We calculated the density of states near the Fermi level and mean nearest-neighbour distance of 12 single layers that contain tellurium with rev-vdW-DF2, using CP2K. The table collects the results.

| crystal | DOS within 0.2 eV of the Fermi level (states/eV per atom) | mean nearest-neighbour distance (Å) |
|---|---|---|
| Cd2TeSe | 0.2 | 2.84 |
| WMo3Te7Se | 0.2 | 2.74 |
| Nb2PdTe6 | 0.3 | 2.75 |
| InGeBiTe4 | 0.3 | 2.99 |
| GaGeBiTe4 | 0.4 | 2.93 |
| VMo3Te7Se | 0.4 | 2.72 |
| HfTiPTe2 | 0.4 | 2.66 |
| W2Sn2Te7S | 0.4 | 2.71 |
| ReMoTe4 | 0.4 | 2.73 |
| NbSnTe2Se2 | 0.5 | 2.72 |
| PtTe | 0.6 | 2.65 |
| NbWTe2S2 | 0.8 | 2.55 |

Crystals with a larger mean nearest-neighbour distance mostly have a lower density of states near the Fermi level. Compare GaGeBiTe4 and WMo3Te7Se. The mean nearest-neighbour distance of GaGeBiTe4 is larger, 2.93 Å against 2.74 Å, but its density of states near the Fermi level is higher: 0.4 states/eV per atom against 0.2 states/eV per atom. The mean nearest-neighbour distance ranges from 2.55 Å for NbWTe2S2 up to 2.99 Å for InGeBiTe4.